Results for crystals that contain lithium: minimum direct gap and elastic constant C33

The following values are calculated, not measured: minimum direct gap and elastic constant C33 for 10 crystals that contain lithium, obtained with r2SCAN in the unnamed code. The mean atomic mass requires no calculation beyond the formula itself.

| crystal | structure | mean atomic mass (u) | minimum direct gap (eV) | C33 (GPa) |
|---|---|---|---|---|
| Li8SnO6 | P6_3cm | 18.01 | 3.02 | 131.8 |
| LiGa3As2Se2 | P-4m2 | 65.49 | 1.23 | 72.6 |
| Li2CdSiTe4 | I-4 | 83.10 | 2.11 | 38.2 |
| LiBiTe2 | R-3m | 117.78 | 1.47 | 48.6 |
| Li2CdSiSe4 | I-4 | 58.78 | 3.04 | 49.9 |
| LiCoO2 | R-3m | 24.47 | 1.96 | 242.2 |
| Li2HCl | R-3m | 12.58 | 4.66 | 67.2 |
| Li2HgSiTe4 | I-42m | 94.12 | 1.17 | 36.5 |
| LiRhO2 | R-3m | 35.46 | 1.88 | 172.0 |
| Li8GeO6 | P6_3cm | 14.94 | 4.39 | 148.2 |

At the upper end of the elastic constant C33 values is LiCoO2 with 242.2 GPa. At the lower end is Li2HgSiTe4 with 36.5 GPa. As a rule, though not without exceptions, a higher elastic constant C33 goes together with a lower mean atomic mass in this table. This does not hold for LiRhO2 and Li2HCl. Although the elastic constant C33 of LiRhO2 is higher (172.0 GPa compared with 67.2 GPa), its mean atomic mass is higher (35.46 u compared with 12.58 u). LiCoO2 and Li8GeO6 form a further exception: LiCoO2 has the higher elastic constant C33 (242.2 GPa against 148.2 GPa), yet its mean atomic mass of 24.47 u is higher than the 14.94 u of Li8GeO6. Of the crystals listed, 4 contain oxygen. Their mean elastic constant C33 is 173.6 GPa, while the others have a mean of 52.2 GPa.